**Crystals that contain zinc, longitudinal speed of sound, Debye temperature, maximum zone-centre phonon frequency without LO shift and Young's modulus**

For 17 crystals that contain zinc, the table gives the longitudinal speed of sound, Debye temperature, maximum zone-centre phonon frequency without LO shift and Young's modulus as calculated with PET-OMAD-S in UPET.

| crystal | longitudinal speed of sound (km/s) | elastic Debye temperature (K) | max. phonon at Γ, no LO shift (cm⁻¹) | Young's modulus (GPa) |
|---|---|---|---|---|
| KLiZnTe2 (I-4m2) | 2.890 | 172 | 341.2 | 27.93 |
| ZnPb2Te3 (P-3m1) | 2.752 | 134 | 126.0 | 33.61 |
| Zn3In2 (R-3m) | 3.119 | 171 | 202.5 | 37.06 |
| Sr2Zn4InTl (R-3m) | 2.957 | 178 | 162.1 | 42.20 |
| ZnCd2HgSe4 (P-4m2) | 3.490 | 185 | 203.1 | 46.44 |
| MgZnCdSe3 (P3m1) | 3.971 | 217 | 294.1 | 46.66 |
| ZnCd2HgS4 (P-4m2) | 4.035 | 221 | 295.2 | 53.35 |
| Zn2Hg2SeS3 (P3m1) | 3.731 | 213 | 310.2 | 56.51 |
| MgZnSn (half-Heusler) | 3.926 | 241 | 195.2 | 57.64 |
| ZnAlSbTe (R3m) | 4.133 | 252 | 319.0 | 68.05 |
| Zn5TeSe3S (Imm2) | 4.330 | 270 | 289.4 | 72.96 |
| Zn3Be2Te3Se2 (R3m) | 4.226 | 268 | 532.8 | 73.60 |
| ZnIn4P4S (R3m) | 4.753 | 294 | 351.5 | 78.94 |
| ZnAl4Pd (I422) | 5.380 | 331 | 313.2 | 82.04 |
| La2ZnSi (Amm2) | 4.125 | 268 | 234.2 | 85.94 |
| LuZn (CsCl type) | 3.521 | 236 | 144.4 | 95.32 |
| Mg2ZnGe3S6 (P2/m) | 5.779 | 416 | 294.7 | 110.43 |

A higher Young's modulus generally goes with a higher Debye temperature. An exception: LuZn, with a higher Young's modulus than Zn5TeSe3S (95.32 GPa against 72.96 GPa), has a Debye temperature of 236 K, which is lower than the 270 K of Zn5TeSe3S. The highest Young's modulus belongs to Mg2ZnGe3S6 (110.43 GPa), the lowest Young's modulus to KLiZnTe2 (27.93 GPa).